Here 11 point defects in crystals that contain carbon are compared by their distance to the site's neighbours, density of states near the Fermi level and change in volume per atom, each value calculated with LDA as implemented in VASP.

<table>
<tr><th>crystal</th><th>crystal structure</th><th>defect</th><th>mean distance to neighbours (Å)</th><th>DOS within 0.4 eV of the Fermi level (states/eV per atom)</th><th>change in volume (%)</th></tr>
<tr><td>TaNbC2</td><td>R-3m</td><td>Cr-doped, cell of 28 atoms</td><td>2.172</td><td>0.4</td><td>-1.43</td></tr>
<tr><td>TiNbCN</td><td>P3m1</td><td>Mo-doped, cell of 36 atoms</td><td>2.132</td><td>0.4</td><td>0.07</td></tr>
<tr><td>WMoC2</td><td>P-3m1</td><td>11.1% In</td><td>2.309</td><td>0.3</td><td>1.51</td></tr>
<tr><td>TiTa2NbC4</td><td>Cmmm</td><td>12.5% Ge</td><td>2.400</td><td>0.3</td><td>7.48</td></tr>
<tr><td>Ta4NbC5</td><td>R-3m</td><td>25% Hf</td><td>2.265</td><td>0.3</td><td>1.90</td></tr>
<tr><td>HfC</td><td>rock salt</td><td>Y-doped, cell of 32 atoms</td><td>2.366</td><td>0.2</td><td>1.42</td></tr>
<tr><td>Ta3AlC2</td><td>P6_3/mmc</td><td>Si-doped, cell of 48 atoms</td><td>2.918</td><td>0.2</td><td>-0.45</td></tr>
<tr><td>Mo3Si5C8</td><td>P3m1</td><td>12.5% N</td><td>1.924</td><td>0.4</td><td>-1.68</td></tr>
<tr><td>TaVC2</td><td>R-3m</td><td>Nb-doped, cell of 28 atoms</td><td>2.186</td><td>0.4</td><td>-0.01</td></tr>
<tr><td>Hf2InC</td><td>P6_3/mmc</td><td>P-doped, cell of 32 atoms</td><td>2.401</td><td>0.3</td><td>2.25</td></tr>
<tr><td>TaNb3CN3</td><td>P4mm</td><td>W-doped, cell of 32 atoms</td><td>2.177</td><td>0.4</td><td>-0.33</td></tr>
</table>

Of all entries, Si-doped Ta3AlC2 shows the largest distance to the site's neighbours (2.918 Å), while Mo3Si5C8 with 12.5% N shows the smallest (1.924 Å). As a rule, though not without exceptions, a higher density of states near the Fermi level goes with a smaller distance to the site's neighbours in this table. P-doped Hf2InC runs against this trend. Its density of states near the Fermi level is higher than that of Y-doped HfC (0.3 states/eV per atom against 0.2 states/eV per atom), yet its distance to the site's neighbours is larger (2.401 Å against 2.366 Å).